I calculated the maximum shift of a host atom, defect formation energy and density of states near the Fermi level of 9 point defects in crystals that contain tantalum with r2SCAN, using VASP 6.6.1, and the values are collected below.

```
crystal    crystal structure                                                     defect  max. shift of a host atom (Å)  defect formation energy (eV)  DOS within 0.4 eV of the Fermi level (states/eV per atom)
Zr2TaC3                P-3m1                        Zr-on-Ta antisite, cell of 24 atoms                          0.050                         -0.61                                                      0.204
HfTa2NbC4               Cmmm                               Hf vacancy, cell of 31 atoms                          0.108                          5.48                                                      0.254
TaMoN2              P6_3/mmc                        Ta-on-Mo antisite, cell of 32 atoms                          0.018                         -1.32                                                      0.264
TaSi2                 P6_222                           C interstitial, cell of 28 atoms                          0.330                          3.53                                                      0.268
Ti2TaNbC4                R3m          Nb-on-Ti antisite (site 2 of 2), cell of 32 atoms                          0.020                          0.67                                                      0.291
TiTaNbC3                I4mm  C vacancy (next to 1 Nb, 4 Ta and 1 Ti), cell of 29 atoms                          0.100                          0.66                                                      0.304
TaWMo                   I4mm                        Mo-on-Ta antisite, cell of 27 atoms                          0.021                          0.36                                                      0.379
TaVC2                 P4/mmm                           N interstitial, cell of 33 atoms                          0.375                          4.01                                                      0.424
TiTaC                   P3m1                                C vacancy, cell of 26 atoms                          0.102                          2.62                                                      0.678
```

The maximum shift of a host atom and the defect formation energy tend to go together: a larger maximum shift of a host atom mostly comes with a higher defect formation energy. The Zr-on-Ta antisite in Zr2TaC3 and the Nb-on-Ti antisite in Ti2TaNbC4 go against this. The Zr-on-Ta antisite in Zr2TaC3 has the larger maximum shift of a host atom of the two (0.050 Å against 0.020 Å), but its defect formation energy of -0.61 eV is lower than the 0.67 eV of the Nb-on-Ti antisite in Ti2TaNbC4. The highest defect formation energy I found is that of the Hf vacancy in HfTa2NbC4 (5.48 eV). The lowest defect formation energy is that of the Ta-on-Mo antisite in TaMoN2 (-1.32 eV).